Table of formation energy, mean nearest-neighbour distance and density of states near the Fermi level for crystals of two elements

This table contains formation energy, mean nearest-neighbour distance and density of states near the Fermi level of 10 crystals of two elements, computed at the WC level with SIESTA 5.4.2. No calculation is involved in the mean atomic mass, which is fixed by the formula.

| crystal | structure | formation energy (eV/atom) | mean atomic mass (u) | mean nearest-neighbour distance (Å) | DOS within 0.2 eV of the Fermi level (states/eV per atom) |
|---|---|---|---|---|---|
| Nb2S5 | I4/mmm | -0.541 | 49 | 2.3238 | 0.45 |
| CoNi2 | P-3m1 | -0.005 | 59 | 2.4436 | 1.17 |
| Fe2Ni | I4/mmm | -0.010 | 57 | 2.4543 | 0.77 |
| LiAl2 | fluorite | 0.241 | 20 | 2.6051 | 0.38 |
| ZrAs | P6_3/mmc | -1.232 | 83 | 2.6880 | 0.31 |
| NbMo3 | Cmmm | -0.061 | 95 | 2.7130 | 0.51 |
| Al5Mo | R32 | -0.229 | 38 | 2.7205 | 0.27 |
| AgMo3 | Cu3Au type | 0.398 | 99 | 2.8015 | 0.61 |
| Au7Pd | Cmmm | -0.028 | 186 | 2.8496 | 0.31 |
| TaAl | R-3m | -0.053 | 104 | 2.8710 | 0.62 |

Of the listed crystals, TaAl has the largest mean nearest-neighbour distance, at 2.8710 Å, and Nb2S5 the smallest, at 2.3238 Å. Crystals with a higher mean atomic mass mostly have a larger mean nearest-neighbour distance as well. One exception is given by CoNi2 and Al5Mo, with values of mean atomic mass of 59 u and 38 u and values of mean nearest-neighbour distance of 2.4436 Å and 2.7205 Å. Here the crystal with the higher mean atomic mass, CoNi2, has the smaller mean nearest-neighbour distance.